Outward shift of the neighbours, defect formation energy and maximum shift of a host atom of point defects in crystals that contain oxygen

This table shows the outward shift of the neighbours, defect formation energy and maximum shift of a host atom of 9 point defects in crystals that contain oxygen. None of the values is measured: all were calculated in the unnamed code with r2SCAN.

```
crystal      crystal structure                                             defect  mean outward shift of neighbours (Å)  defect formation energy (eV)  max. shift of a host atom (Å)
Ba2SrTi3O9                  Pm          O vacancy (site 1 of 9), cell of 29 atoms                                 0.115                           5.9                          0.228
TaNbO5                    Immm          O vacancy (site 1 of 5), cell of 41 atoms                                 0.104                           5.5                          0.279
TaNbP2O10                 P4mm                 Ta-on-P antisite, cell of 28 atoms                                 0.285                          −0.5                          0.340
ScInSi2O7                   C2          O vacancy (site 3 of 4), cell of 32 atoms                                −0.329                           5.7                          0.330
ZrHf3O8                   Pmm2  Zr-on-Hf antisite (site 1 of 2), cell of 48 atoms                                 0.012                           0.1                          0.012
CaMn2Si4O12                 C2          O vacancy (site 2 of 6), cell of 37 atoms                                −0.217                           6.1                          0.301
AlGaO3                     R32                Ga-on-Al antisite, cell of 40 atoms                                 0.050                           3.1                          0.064
AlSi2O6                   C222                       Al vacancy, cell of 35 atoms                                −0.119                          16.2                          0.147
Sc2O3                     C2/m          O vacancy (site 1 of 5), cell of 44 atoms                                 0.002                           0.3                          0.065
```

The maximum shift of a host atom of the Ta-on-P antisite in TaNbP2O10, 0.340 Å, is the largest in the table, while that of the Zr-on-Hf antisite in ZrHf3O8, 0.012 Å, is the smallest. The defect formation energy and the maximum shift of a host atom seem to vary independently of each other in this table.

Each defect is neutral, and its energy is calculated for an exchange of atoms with the pure elements.